Table: basal-plane thermal expansion coefficient at 300 K, elastic constant C33 and elastic constant C13 of crystals of four elements

This table collects calculated basal-plane thermal expansion coefficient at 300 K, elastic constant C33 and elastic constant C13 for 7 crystals of four elements. The calculations used PET-OMAD-S and were carried out in UPET.

```
crystal,structure,basal-plane thermal expansion coefficient at 300 K (×10⁻⁶/K),C33 (GPa),C13 (GPa)
BaGaSnH,P3m1,13.4,44,24.8
BaAlSiH,P3m1,7.6,61,25.2
AlInSbAs,P3m1,6.2,100,28.9
InBSbN,R3m,7.8,201,47.4
ScGaIn2N4,R-3m,10.1,357,95.2
Zr2TaC2N,P-3m1,6.1,421,170.1
Hf2TaC2N,P-3m1,5.5,451,170.7
```

Of the crystals in the table, BaGaSnH has the largest basal-plane thermal expansion coefficient at 300 K, at 13.4 ×10⁻⁶/K, and Hf2TaC2N has the smallest basal-plane thermal expansion coefficient at 300 K, at 5.5 ×10⁻⁶/K. Ranked by basal-plane thermal expansion coefficient at 300 K, the crystals largely fall in the reverse order in elastic constant C13, but the match is not exact. One exception is ScGaIn2N4 compared with BaAlSiH. Its basal-plane thermal expansion coefficient at 300 K of 10.1 ×10⁻⁶/K exceeds the 7.6 ×10⁻⁶/K of BaAlSiH, while its elastic constant C13 of 95.2 GPa is higher than the 25.2 GPa of BaAlSiH.